### Calculated ionisation energy, band gap and electron affinity of films that contain oxygen

The table lists the ionisation energy, band gap and electron affinity of 7 films that contain oxygen. All values were calculated with rev-vdW-DF2 in VASP. These calculations start from structures relaxed with PBE.

```
crystal          crystal structure                    film  ionisation energy (eV)  band gap (eV)  electron affinity (eV)
MgTiO3(0001)                     –  9 Å, Ti at the surface                     4.6          2.100                   2.488
In2O3(0001)                   R-3c                   4.9 Å                     5.9          1.090                   4.777
HfO2(100)                 P4_2/nmc                  14.4 Å                     6.0          3.640                   2.382
Mg2TiGeO6(0001)                  –  9 Å, Ge at the surface                     7.5          3.383                   4.085
Mg2TiSiO6(0001)                  –  9 Å, Si at the surface                     7.5          3.393                   4.091
TiO2(100)                     C2/m                  17.6 Å                     7.7          2.680                   5.011
TiSnO4(100)                   Cmmm                  10.0 Å                     7.7          0.926                   6.777
```

As a rule, a higher ionisation energy goes with a larger electron affinity in this table. Not every pair follows the trend. For Mg2TiGeO6(0001), the ionisation energy is 7.5 eV and the electron affinity is 4.085 eV. For In2O3(0001), they are 5.9 eV and 4.777 eV. So Mg2TiGeO6(0001) has the higher ionisation energy but the smaller electron affinity. TiSnO4(100) has the largest electron affinity, with 6.777 eV. HfO2(100) has the smallest, with 2.382 eV.